VASP calculations at the rVV10 level provide the volume per atom, formation energy, density of states at the Fermi level and density listed here for 7 crystals of space group P3m1 that contain sulfur.

```
crystal   volume per atom (Å³)  formation energy (eV/atom)  DOS at the Fermi level (states/eV per atom)  density (g/cm³)
ReWTe2S2                 22.33                     −0.1750                                         0.64            8.544
Re2SeS3                  19.06                     −0.2738                                         0.88            7.950
NbWTe2S2                 23.36                     −0.5319                                         0.86            7.063
VWTe2S2                  22.33                     −0.4684                                         0.31            6.866
ZrWTe2S2                 24.61                     −0.6775                                         0.43            6.683
ReSnSeS3                 22.10                     −0.2412                                         0.40            6.012
WSnSeS3                  22.12                     −0.3682                                         0.37            5.978
```

Density and density of states at the Fermi level tend to rise together here: a higher density of states at the Fermi level mostly comes with a higher density. ReSnSeS3 and VWTe2S2 go against this tendency. The density of states at the Fermi level of ReSnSeS3 is higher (0.40 states/eV per atom against 0.31 states/eV per atom), but its density is lower (6.012 g/cm³ against 6.866 g/cm³). A mean density of 7.502 g/cm³ is found for the 3 crystals that contain rhenium, against 6.647 g/cm³ for the others.